The table gives minimum direct gap and ionisation energy for 11 films with (010) faces, calculated with PBE in GPAW.

\begin{tabular}{lrrrr}
\hline
crystal & crystal structure & film & minimum direct gap (eV) & ionisation energy (eV) \\
\hline
HfGeO4(010) & Cmmm & 6.7 Å & 2.0 & 7.4 \\
ZrHfO4(010) & Pc & 5.1 Å & 3.4 & 7.2 \\
MgZnO2(010) & Pmc2\_1 & 5.7 Å & 2.3 & 6.3 \\
Cd5Se2S3(010) & Cm & 4.3 Å & 2.0 & 5.9 \\
Si3Ge(010) & P2\_1/m & 5.8 Å, H-capped & 2.4 & 5.2 \\
As2Te2S(010) & C2/m & 7.7 Å & 0.8 & 5.1 \\
Ga2In3As5(010) & Cm & 8.5 Å & 0.9 & 4.9 \\
Ga5Sb2As3(010) & Cm & 8.4 Å & 1.0 & 4.8 \\
AlGa3Bi2As2(010) & Cm & 10.8 Å & 0.4 & 4.5 \\
InI(010) & – & 12 Å, In at the surface & 1.6 & 4.4 \\
Sc3InN4(010) & P2\_1/m & 4.9 Å & 0.5 & 3.7 \\
\hline
\end{tabular}

HfGeO4(010) has the highest ionisation energy in the table, at 7.4 eV, and Sc3InN4(010) the lowest, at 3.7 eV. A higher ionisation energy tends to go with a larger minimum direct gap, though not in every case. As2Te2S(010) and InI(010) are an exception. The ionisation energy of As2Te2S(010), 5.1 eV, exceeds that of InI(010), 4.4 eV, yet the minimum direct gap of As2Te2S(010) is smaller: 0.8 eV against 1.6 eV.